Calculated density of states near the Fermi level and mean nearest-neighbour distance of crystals of space group Immm

With VASP, the density of states near the Fermi level and mean nearest-neighbour distance were computed at the PBEsol level for 10 crystals of space group Immm, which are collected in the following table.

| crystal | DOS within 0.2 eV of the Fermi level (states/eV per atom) | mean nearest-neighbour distance (Å) |
|---|---|---|
| ZrHf2Nb2N5 | 0.4 | 2.21 |
| Ta3B4 | 0.3 | 2.06 |
| CrGa4 | 0.3 | 2.45 |
| HgPb2Te3 | 0.3 | 3.11 |
| Hf4NbN5 | 0.3 | 2.22 |
| PdPt2 | 1.8 | 2.75 |
| Cd3Te2Se | 0.3 | 2.88 |
| Ti2TaN3 | 0.4 | 2.11 |
| CrB4 | 0.1 | 1.80 |
| Ti3V2N5 | 0.6 | 2.07 |

From these values, no systematic dependence of the density of states near the Fermi level on the mean nearest-neighbour distance can be identified.